Below, the effective hole mass and band gap of 6 crystals of four elements are shown. These values were obtained from TPSS calculations in Quantum ESPRESSO. Before these calculations, the structures had been relaxed with PBEsol. Unlike the other columns, the mean atomic mass is taken from the formula. No calculation is needed for it.

| crystal | structure | hole mass (mₑ) | mean atomic mass (u) | band gap (eV) |
|---|---|---|---|---|
| YScP2O8 | I-4m2 | 2.72 | 27.0 | 4.751 |
| KTiCuN2 | P-4m2 | 1.58 | 35.7 | 1.168 |
| YScAl2O6 | P4/mmm | 0.70 | 28.4 | 2.018 |
| MgZn6HgS8 | P3m1 | 0.55 | 54.6 | 1.302 |
| Zn6CdHgS8 | P3m1 | 0.51 | 60.1 | 1.045 |
| Zn2CdHgS4 | Cm | 0.32 | 71.5 | 1.056 |

The effective hole mass and the mean atomic mass tend to move in opposite directions. A larger effective hole mass is mostly found with a lower mean atomic mass. Against this tendency, the mean atomic mass of KTiCuN2 (35.7 u) is higher than that of YScAl2O6 (28.4 u), although KTiCuN2 has a larger effective hole mass (1.58 mₑ against 0.70 mₑ). The effective hole mass ranges from 0.32 mₑ for Zn2CdHgS4 to 2.72 mₑ for YScP2O8. The crystals that contain sulfur number 3. A mean effective hole mass of 0.46 mₑ is found for them, against 1.67 mₑ for the rest.